# Crystals of space group P-4m2 that contain phosphorus: calculated band gaps

For 8 crystals of space group P-4m2 that contain phosphorus, the band gaps were calculated in VASP at the HSE06 level and are listed below. Unlike the other columns, the mean atomic mass is taken from the formula rather than calculated.

```json
[
  {"crystal": "Ga3CuP2Te2", "band gap (eV)": 1.181, "mean atomic mass (u)": 73.7},
  {"crystal": "B2SbP", "band gap (eV)": 1.205, "mean atomic mass (u)": 43.6},
  {"crystal": "In2BiP", "band gap (eV)": 0.000, "mean atomic mass (u)": 117.4},
  {"crystal": "LiIn3P2Te2", "band gap (eV)": 1.501, "mean atomic mass (u)": 83.6},
  {"crystal": "B2PN", "band gap (eV)": 1.310, "mean atomic mass (u)": 16.7},
  {"crystal": "In3AuP2Te2", "band gap (eV)": 0.169, "mean atomic mass (u)": 107.3},
  {"crystal": "Ga2SbP", "band gap (eV)": 0.822, "mean atomic mass (u)": 73.0},
  {"crystal": "In3CuP2Te2", "band gap (eV)": 0.811, "mean atomic mass (u)": 90.6}
]
```

At the top of the band gap range sits LiIn3P2Te2 with 1.501 eV. At the bottom is In2BiP with 0.000 eV. By and large, band gap decreases as mean atomic mass increases across these crystals. One exception: LiIn3P2Te2 has the higher mean atomic mass (83.6 u against 43.6 u for B2SbP), yet its band gap (1.501 eV) is larger than that of B2SbP (1.205 eV).